Computed lattice parameter a and density for crystals of space group Pm-3m that contain bismuth

Calculations with PBE in VASP 6.6.1 supply the lattice parameter a and density of 6 crystals of space group Pm-3m that contain bismuth, which the following table sets side by side.

```
crystal  a (Å)  density (g/cm³)
Bi4C     5.103            10.60
SnBi3O   5.055             9.79
CaCr3Bi  5.326             4.45
Bi4Se3   6.117             7.78
Pb3Bi2   6.054             7.78
Sr4Bi    6.609             3.22
```

The table shows an opposing tendency: a larger lattice parameter a usually goes with a lower density. Compare Bi4Se3 with CaCr3Bi. The lattice parameter a is larger for Bi4Se3, 6.117 Å against 5.326 Å, and still the density of Bi4Se3 is higher: 7.78 g/cm³ against 4.45 g/cm³. The largest lattice parameter a belongs to Sr4Bi (6.609 Å) and the smallest to SnBi3O (5.055 Å).